### Worked example: maximum gap near the Fermi level and defect formation energy for point defects in crystals that contain aluminium

Below are 12 point defects in crystals that contain aluminium. Their maximum gap near the Fermi level and defect formation energy were computed at the PBE+D3(BJ) level with Quantum ESPRESSO.

| crystal | crystal structure | defect | max. gap near the Fermi level (eV) | defect formation energy (eV) |
|---|---|---|---|---|
| AlBPN | P-6m2 | B vacancy, cell of 35 atoms | 0.303 | 3.37 |
| Al4TeSe2S | P3m1 | S vacancy, cell of 31 atoms | 0.336 | 4.11 |
| Al2SeS | R3m | Al-on-S antisite, cell of 28 atoms | 0.566 | 4.57 |
| Al2TeSe | R3m | Se vacancy, cell of 27 atoms | 0.604 | 3.72 |
| Al4Te2SeS | P3m1 | Al vacancy (site 1 of 4), cell of 31 atoms | 0.660 | 1.45 |
| Al4Se3S | P3m1 | Cu interstitial, cell of 33 atoms | 0.723 | 1.05 |
| AlB3P2N2 | Cm | P vacancy (3-fold site), cell of 31 atoms | 0.747 | 2.09 |
| Al4SeS3 | P3m1 | Al vacancy (site 3 of 4), cell of 31 atoms | 0.856 | 2.97 |
| AlB5P3N3 | Cm | N-on-P antisite (site 2 of 3), cell of 36 atoms | 0.947 | -0.81 |
| AlPS4 | P222 | P vacancy (site 1 of 2), cell of 23 atoms | 1.748 | 4.02 |
| AlCl3 | C2/m | Cl vacancy (site 2 of 2), +2.4% biaxial strain in the (001) plane, cell of 31 atoms | 2.976 | 4.21 |
| AlHO2 | Cmc2_1 | H vacancy, +0.8% biaxial strain in the (010) plane, cell of 31 atoms | 5.057 | 3.10 |

Now we compare the maximum gap near the Fermi level with the defect formation energy. In this table, no clear relation between them can be seen. The defects have no net charge. Atoms removed or added are exchanged with the pure elements.